Computed density and mean nearest-neighbour distance of crystals that contain indium

The values of density and mean nearest-neighbour distance below were calculated, not measured. They cover 14 crystals that contain indium and were obtained with PET-OMat-S in UPET 0.3.1. The mean atomic mass is not a result of the calculations. It follows from the formula.

| crystal | density (g/cm³) | mean atomic mass (u) | mean nearest-neighbour distance (Å) |
|---|---|---|---|
| InAs (rock salt) | 6.631 | 94.87 | 2.875 |
| Al3InAsP3 (Cm) | 3.313 | 45.45 | 2.410 |
| In2CuSnO6 (P-6m2) | 6.495 | 50.79 | 2.031 |
| Sc2Al2In3N7 (R3m) | 6.162 | 41.88 | 2.208 |
| InCd2Ag4Pd (R-3m) | 9.621 | 109.69 | 2.860 |
| Al2GaIn5Sb2P6 (Fmm2) | 4.444 | 70.45 | 2.505 |
| In3P2N (Imm2) | 5.174 | 70.07 | 2.328 |
| In2Pd3 (R-3m) | 10.190 | 109.78 | 2.737 |
| InNi4Bi (F-43m) | 10.361 | 93.10 | 2.645 |
| TiInNi2 (Heusler) | 8.122 | 70.02 | 2.649 |
| YIn3O6 (R3) | 6.434 | 52.94 | 2.168 |
| Sc4AlInFe2 (Pmmm) | 4.982 | 54.16 | 2.787 |
| In2SbAs (F-43m) | 5.349 | 106.58 | 2.742 |
| Ga2InN3 (P6_3mc) | 6.226 | 49.38 | 1.994 |

As a tendency, a larger mean nearest-neighbour distance goes with a higher mean atomic mass. The tendency does not hold for Sc4AlInFe2 and InNi4Bi. Sc4AlInFe2 has a larger mean nearest-neighbour distance (2.787 Å vs. 2.645 Å). Its mean atomic mass is nonetheless lower (54.16 u vs. 93.10 u).